The following table collects the distance to the site's neighbours, maximum atomic spin moment and change in volume per atom for 7 point defects in crystals that contain oxygen. Every entry comes from a calculation with PBEsol in the unnamed plane-wave code.

| crystal | crystal structure | defect | mean distance to neighbours (Å) | max. spin moment of an atom (μB) | change in volume (%) |
|---|---|---|---|---|---|
| BiFeO3 | R3c | Ag-doped, cell of 30 atoms | 2.4946 | 3.465 | −3.3 |
| MgWO4 | P2/c | 12.5% Cu | 2.0752 | 0.619 | −0.2 |
| VSeO4 | P2_1/c | 3.12% Cl | 2.3575 | 0.764 | 0.0 |
| NbVIr2O8 | Pmmm | N-doped, cell of 24 atoms | 1.9411 | 0.664 | 0.1 |
| BaInBO3F2 | P-62c | Be-doped, cell of 48 atoms | 1.5312 | 0.100 | 0.5 |
| Na2MoO4 | spinel | Nb-doped, cell of 28 atoms | 1.8528 | 0.178 | 1.0 |
| MgAl2O4 | Cmcm | P-doped, cell of 70 atoms | 2.2520 | 0.379 | 2.9 |

- The largest distance to the site's neighbours in the table belongs to Ag-doped BiFeO3 (2.4946 Å). The smallest belongs to Be-doped BaInBO3F2 (1.5312 Å).
- As a rule, maximum atomic spin moment and distance to the site's neighbours move together in this table. A larger maximum atomic spin moment tends to come with a larger distance to the site's neighbours, though not in every case.
- A departure from this is found for N-doped NbVIr2O8 and P-doped MgAl2O4. Although the maximum atomic spin moment of N-doped NbVIr2O8 is larger (0.664 μB versus 0.379 μB), its distance to the site's neighbours is smaller (1.9411 Å versus 2.2520 Å).